### Crystals that contain yttrium: minimum direct gap, Debye temperature and density

This table lists the minimum direct gap, Debye temperature and density of 11 crystals that contain yttrium. All values were calculated with PBE in Quantum ESPRESSO 7.5.

```json
[
  {"crystal": "YAl3N4", "structure": "Cmmm", "minimum direct gap (eV)": 1.78, "elastic Debye temperature (K)": 832.0, "density (g/cm³)": 4.6},
  {"crystal": "YSc2AlN4", "structure": "P4/mmm", "minimum direct gap (eV)": 0.23, "elastic Debye temperature (K)": 779.8, "density (g/cm³)": 4.6},
  {"crystal": "YSc2AlN4", "structure": "P2/m", "minimum direct gap (eV)": 0.33, "elastic Debye temperature (K)": 756.4, "density (g/cm³)": 4.6},
  {"crystal": "YAl2N3", "structure": "P-3m1", "minimum direct gap (eV)": 1.47, "elastic Debye temperature (K)": 744.8, "density (g/cm³)": 4.9},
  {"crystal": "YSc2In2N5", "structure": "Immm", "minimum direct gap (eV)": 1.02, "elastic Debye temperature (K)": 591.1, "density (g/cm³)": 6.2},
  {"crystal": "YInN2", "structure": "P4/nmm", "minimum direct gap (eV)": 0.82, "elastic Debye temperature (K)": 517.2, "density (g/cm³)": 6.9},
  {"crystal": "YGa2N3", "structure": "P-3m1", "minimum direct gap (eV)": 1.40, "elastic Debye temperature (K)": 489.4, "density (g/cm³)": 6.6},
  {"crystal": "YScGaN3", "structure": "P3m1", "minimum direct gap (eV)": 1.84, "elastic Debye temperature (K)": 480.9, "density (g/cm³)": 5.7},
  {"crystal": "YTaO4", "structure": "I4_1/amd", "minimum direct gap (eV)": 4.45, "elastic Debye temperature (K)": 341.7, "density (g/cm³)": 6.2},
  {"crystal": "Y3GaN4", "structure": "P-43m", "minimum direct gap (eV)": 0.44, "elastic Debye temperature (K)": 341.2, "density (g/cm³)": 4.9},
  {"crystal": "YNiBi", "structure": "half-Heusler", "minimum direct gap (eV)": 0.40, "elastic Debye temperature (K)": 276.6, "density (g/cm³)": 8.7}
]
```

The density and the Debye temperature mostly move in opposite directions: a higher density usually comes with a lower Debye temperature. Compare YInN2 with Y3GaN4. Although YInN2 has the higher density (6.9 g/cm³, against 4.9 g/cm³), its Debye temperature of 517.2 K is higher than the 341.2 K of Y3GaN4.

If you separate the 4 crystals that contain aluminium from the others, their mean Debye temperature is 778.2 K, against 434.0 K for the remainder. The highest Debye temperature here is that of YAl3N4, 832.0 K, and the lowest is that of YNiBi, 276.6 K.